# A table of mean nearest-neighbour distance and Debye temperature for crystals of space group Pmmm

For 7 crystals of space group Pmmm I computed the mean nearest-neighbour distance and Debye temperature with SevenNet-0 in SevenNet 0.13.0. The table gives the results. The mean atomic mass is taken from the formula and is not an output of the calculations.

| crystal | mean nearest-neighbour distance (Å) | mean atomic mass (u) | elastic Debye temperature (K) |
|---|---|---|---|
| TaNbW2 | 2.808 | 160.4 | 219.4 |
| TiTaAl2 | 2.787 | 70.7 | 250.8 |
| FeCoPd2 | 2.657 | 81.9 | 277.4 |
| FeCoPt2 | 2.648 | 126.2 | 292.0 |
| MnCoNi5Ir | 2.475 | 74.9 | 353.6 |
| FeCoNi2 | 2.453 | 58.0 | 362.5 |
| GeSnO4 | 1.973 | 42.6 | 570.4 |

GeSnO4 has the highest Debye temperature in the table (570.4 K), and TaNbW2 has the lowest Debye temperature (219.4 K). Ranking the crystals by mean nearest-neighbour distance gives the opposite sequence to ranking them by Debye temperature. Along FeCoNi2 362.5 K, FeCoPd2 277.4 K, FeCoPt2 292.0 K, one element goes down a group of the periodic table, and the Debye temperature rises at some steps and falls at others.